## Calculated band gaps for crystals that contain zinc

Here are 11 crystals that contain zinc with their band gaps. The values come from HSE03 calculations run in the unnamed plane-wave code. All structures come from an earlier relaxation with r2SCAN. No calculation is behind the mean atomic mass. It is read off the formula.

| crystal | band gap (eV) | mean atomic mass (u) |
|---|---|---|
| ZnAu3 (Cmmm) | 0.00 | 164 |
| Zn5Au (P-62m) | 0.00 | 87 |
| Zn2CuAg (P4/mmm) | 0.00 | 76 |
| Zn2CuPd (P4/mmm) | 0.00 | 75 |
| MgZn4S5 (Imm2) | 3.33 | 45 |
| MgZn4S4O (Imm2) | 2.61 | 43 |
| MgZn4S3O2 (Imm2) | 1.84 | 41 |
| ScZn3InO6 (R3m) | 2.81 | 41 |
| MgZn4S2O3 (Cm) | 1.92 | 40 |
| CaZnO2 (R-3m) | 3.70 | 34 |
| ZnCN2 (R-3m) | 3.17 | 26 |

Splitting the table: 5 crystals contain oxygen, and their mean band gap is 2.58 eV, against 1.08 eV for the remaining ones. There is a rough inverse trend. A higher mean atomic mass usually comes with a smaller band gap. Compare MgZn4S5 and MgZn4S2O3: MgZn4S5 has a mean atomic mass of 45 u and MgZn4S2O3 one of 40 u, so MgZn4S5 has the higher mean atomic mass. Its band gap is larger, though: 3.33 eV for MgZn4S5, 1.92 eV for MgZn4S2O3.